### Surface energy and maximum atomic spin moment of films that contain cobalt

This table gives calculated values of surface energy and maximum atomic spin moment for 9 films that contain cobalt. The calculations were done with PBE in Quantum ESPRESSO 7.5.

```
crystal        crystal structure    film  surface energy (J/m²)  max. spin moment of an atom (μB)
CoSbO4(100)                I-4m2   7.8 Å                  0.777                              1.59
LaCo2As2(101)             I4/mmm  11.4 Å                  0.998                              0.85
Zr2VCoH6(010)               Amm2   3.6 Å                  1.397                              0.85
CoNi2Cu3(110)               Pmmm   4.1 Å                  1.649                              1.92
Co2Pd(10-10)           CdI2 type   9.1 Å                  1.879                              2.01
Fe2CoNi(110)              P4/mmm   6.2 Å                  1.962                              2.96
CoNi2Cu(110)                P4mm   3.5 Å                  2.066                              1.93
FeCo(010)                   Cmme   4.0 Å                  2.212                              2.79
Fe2Co(100)                  Fmmm   5.7 Å                  2.543                              2.90
```

- Among the crystals in the table, 3 contain iron. Their mean maximum atomic spin moment is 2.88 μB, whereas the mean for the others is 1.52 μB.
- Broadly speaking, where the maximum atomic spin moment is larger, the surface energy is higher as well.
- Compare Fe2CoNi(110) with FeCo(010). Although Fe2CoNi(110) has the larger maximum atomic spin moment of the two (2.96 μB and 2.79 μB), its surface energy of 1.962 J/m² is lower than the 2.212 J/m² of FeCo(010).